This update covers 14 crystals that contain thallium, with the density and formation energy of each calculated with PET-OMat-S in UPET.

```
crystal     structure  density (g/cm³)  formation energy (eV/atom)
InTlCo2Cu2      P-6m2           10.362                        0.34
MnTlCuN2        P-4m2            7.195                        0.26
Nb6InTl          Pm-3            9.497                        0.11
Tl4Pt           Im-3m           10.964                        0.10
GaTlAsP          P3m1            6.033                       -0.03
Sr2Tl2PN         Pmmm            5.951                       -0.08
Th3Tl5           Cmcm           12.319                       -0.16
TlCuS2          P-4m2            6.006                       -0.23
Tl2BiSbS4        C2/m            6.662                       -0.37
AlInTl2Se4      I-42m            6.260                       -0.65
Y3ZnTlAs4       P-43m            4.677                       -0.77
TaTlS3           Pnma            6.496                       -0.81
Y3ZnTlAsP3        R3m            4.191                       -0.81
MnTl2CoCl6      P-3m1            4.597                       -1.09
```

Where the density is higher, the formation energy is usually higher too. Th3Tl5 and MnTlCuN2 go against this. The density of Th3Tl5 is higher (12.319 g/cm³ versus 7.195 g/cm³), but its formation energy, -0.16 eV/atom, is lower than the 0.26 eV/atom of MnTlCuN2. The same happens with TaTlS3 and Sr2Tl2PN. At 6.496 g/cm³, TaTlS3 has the higher density (5.951 g/cm³ for Sr2Tl2PN), and still its formation energy of -0.81 eV/atom is lower than the -0.08 eV/atom found for Sr2Tl2PN. The density ranges from 4.191 g/cm³ for Y3ZnTlAsP3 up to 12.319 g/cm³ for Th3Tl5.